Here are 14 point defects in crystals that contain molybdenum with their maximum shift of a host atom, maximum gap near the Fermi level and outward shift of the neighbours, all calculated with GFN1-xTB in tblite 0.8.0.

| crystal | crystal structure | defect | max. shift of a host atom (Å) | max. gap near the Fermi level (eV) | mean outward shift of neighbours (Å) |
|---|---|---|---|---|---|
| W2Mo2Se7S | Cm | Mo vacancy (site 1 of 2), cell of 23 atoms | 0.668 | 0.429 | 0.0 |
| WMoSe4 | P-6m2 | W-on-Mo antisite, +0.75% biaxial strain in the (0001) plane, cell of 24 atoms | 0.036 | 1.167 | 0.0 |
| W2Mo2Se3S5 | Pm | S-on-Mo antisite (next to 5 S and 1 Se), cell of 24 atoms | 0.087 | 0.550 | 0.0 |
| W3MoSe8 | P-6m2 | Se vacancy (site 1 of 4), cell of 35 atoms | 0.195 | 0.543 | -0.2 |
| WMoS4 | Pm | W-on-Mo antisite, cell of 36 atoms | 0.032 | 1.464 | 0.0 |
| WMoSe3S | P3m1 | Se vacancy (site 3 of 3), cell of 23 atoms | 0.101 | 0.238 | -0.1 |
| WMo3Se5S3 | P3m1 | S vacancy (site 3 of 3), cell of 35 atoms | 0.193 | 0.518 | -0.2 |
| W3MoS8 | P-6m2 | S vacancy (site 3 of 4), cell of 47 atoms | 0.075 | 0.224 | -0.1 |
| W2Mo2SeS7 | Pm | Se-on-S antisite (site 6 of 7), cell of 24 atoms | 0.026 | 1.406 | 0.0 |
| W2Mo2Se5S3 | P3m1 | W-on-Mo antisite (next to 3 S and 3 Se), cell of 36 atoms | 0.039 | 0.743 | 0.0 |
| MoSeS | P-6m2 | Se-on-Mo antisite (next to 6 S), +0.8% biaxial strain in the (0001) plane, cell of 24 atoms | 0.158 | 0.455 | 0.0 |
| WMoSe2S2 | Pm | Mo-on-W antisite (next to 4 S and 2 Se), cell of 24 atoms | 0.034 | 1.258 | 0.0 |
| W2MoSe2S4 | Cm | Se-on-S antisite (site 1 of 4), cell of 27 atoms | 0.023 | 1.425 | 0.0 |
| W3MoSe4S4 | Cm | Se vacancy (site 4 of 4), cell of 23 atoms | 0.127 | 0.234 | -0.1 |

Crystals with a larger maximum gap near the Fermi level mostly have a smaller maximum shift of a host atom, though not without exception. Against this tendency, the Se vacancy in W3MoSe8 has a larger maximum gap near the Fermi level than the S vacancy in W3MoS8 (0.543 eV against 0.224 eV) and yet a larger maximum shift of a host atom (0.195 Å against 0.075 Å). Of all the crystals here, the W-on-Mo antisite in WMoS4 comes out with the largest maximum gap near the Fermi level (1.464 eV), while the S vacancy in W3MoS8 has the smallest (0.224 eV).